## Formation energy, lattice parameter a and density of crystals of space group R3m that contain carbon

This table holds calculated formation energy, lattice parameter a and density for 13 crystals of space group R3m that contain carbon. The method was AM05, and the program VASP 6.6.1. Unlike the other columns, the mean atomic mass was not calculated but derived from the formula.

\begin{tabular}{lrrrr}
\hline
crystal & formation energy (eV/atom) & mean atomic mass (u) & a (Å) & density (g/cm³) \\
\hline
Hf2Sn2Pb3C3 & 0.99 & 125.2 & 3.4955 & 9.85 \\
Ge2Sn2Pb3C3 & 0.96 & 104.0 & 3.6465 & 7.87 \\
Ge2PbC & 0.71 & 91.1 & 3.8931 & 7.19 \\
TaSiC2 & 0.12 & 58.3 & 3.1864 & 7.98 \\
ZrSiC2 & 0.05 & 35.8 & 3.2842 & 4.53 \\
HfSiC2 & 0.00 & 57.6 & 3.2786 & 7.40 \\
TiSiC2 & -0.05 & 25.0 & 3.1686 & 3.58 \\
SiC & -0.26 & 20.0 & 3.0778 & 3.22 \\
TaVMoC2 & -0.42 & 70.4 & 3.0198 & 10.43 \\
Ti3VWC5 & -0.64 & 43.8 & 3.0098 & 7.52 \\
Hf3VWC5 & -0.66 & 83.0 & 3.1429 & 12.56 \\
TiMoCN & -0.80 & 42.5 & 3.0114 & 7.22 \\
HfMoCN & -0.83 & 75.1 & 3.1277 & 11.55 \\
\hline
\end{tabular}

Among these crystals the lattice parameter a is largest for Ge2PbC (3.8931 Å) and smallest for Ti3VWC5 (3.0098 Å). A larger lattice parameter a mostly goes together with a higher formation energy in this table. Compared with Ti3VWC5, HfMoCN has a larger lattice parameter a, 3.1277 Å against 3.0098 Å. Its formation energy, however, is lower: -0.83 eV/atom against -0.64 eV/atom. The lattice parameter a follows no single direction in the series TiSiC2 3.1686 Å, ZrSiC2 3.2842 Å, HfSiC2 3.2786 Å, in which one element descends its group. The 3 crystals that contain lead have a mean lattice parameter a of 3.6784 Å. The others have a mean of 3.1307 Å.